For 7 films that contain antimony, the minimum direct gap, surface energy and ionisation energy were calculated with PBEsol using the unnamed plane-wave code. The results are tabulated below.

```
crystal               crystal structure   film  minimum direct gap (eV)  surface energy (J/m²)  ionisation energy (eV)
ZnSb(001)                          Pbca  8.1 Å                      0.5                    0.4                   4.631
Al3In3SbAs3P2(10-10)               P31m  6.2 Å                      1.2                    0.6                   5.305
SrCaCd4Sb4(010)                    C2/m  7.0 Å                      0.4                    0.6                   4.102
Ga2InB2Sb5(11-20)                   R3m  4.1 Å                      1.1                    0.4                   5.026
In5Sb2P3(100)                     I-4m2  8.7 Å                      0.6                    0.5                   4.686
AlIn2SbP2(100)                     Imm2  4.2 Å                      1.4                    0.5                   5.139
AlGa2SbAs2(11-20)                  P3m1  4.1 Å                      1.5                    0.5                   5.217
```

Where the minimum direct gap was larger, the ionisation energy was usually higher too. An exception appeared between AlIn2SbP2(100) and Al3In3SbAs3P2(10-10). The minimum direct gap was 1.4 eV for AlIn2SbP2(100) and 1.2 eV for Al3In3SbAs3P2(10-10), but the ionisation energy was 5.139 eV and 5.305 eV, so the ionisation energy of AlIn2SbP2(100) was lower. Al3In3SbAs3P2(10-10) had the highest ionisation energy, at 5.305 eV, and SrCaCd4Sb4(010) the lowest, at 4.102 eV.